We report band gap, surface energy and ionisation energy of 7 films with (001) faces, all computed with PBEsol using GPAW.

| crystal | crystal structure | film | band gap (eV) | surface energy (J/m²) | ionisation energy (eV) |
|---|---|---|---|---|---|
| KF(001) | rock salt | 21.3 Å | 5.38 | 0.190 | 6.07 |
| CsCl(001) | rock salt | 6.9 Å | 4.73 | 0.094 | 5.79 |
| TaAlO4(001) | P2/c | 9.8 Å | 2.97 | 1.645 | 6.83 |
| KSbO2(001) | C2/c | 9.2 Å | 1.93 | 0.336 | 4.46 |
| Na3SbSe4(001) | I-43m | 11.1 Å | 1.22 | 0.248 | 5.72 |
| ZnO(001) | rock salt | 12.8 Å | 0.79 | 0.786 | 5.19 |
| Ca3AsN(001) | Pnma | 13.3 Å | 0.54 | 0.860 | 2.04 |

Extremes of band gap: KF(001) at 5.38 eV and Ca3AsN(001) at 0.54 eV. Ionisation energy and band gap tend to increase together across the table. One departure: TaAlO4(001) exceeds KF(001) in ionisation energy (6.83 eV against 6.07 eV), while its band gap of 2.97 eV is smaller than the 5.38 eV of KF(001). The ionisation energy barely separates CsCl(001) (5.79 eV) from Na3SbSe4(001) (5.72 eV), whereas the band gap does: 4.73 eV against 1.22 eV.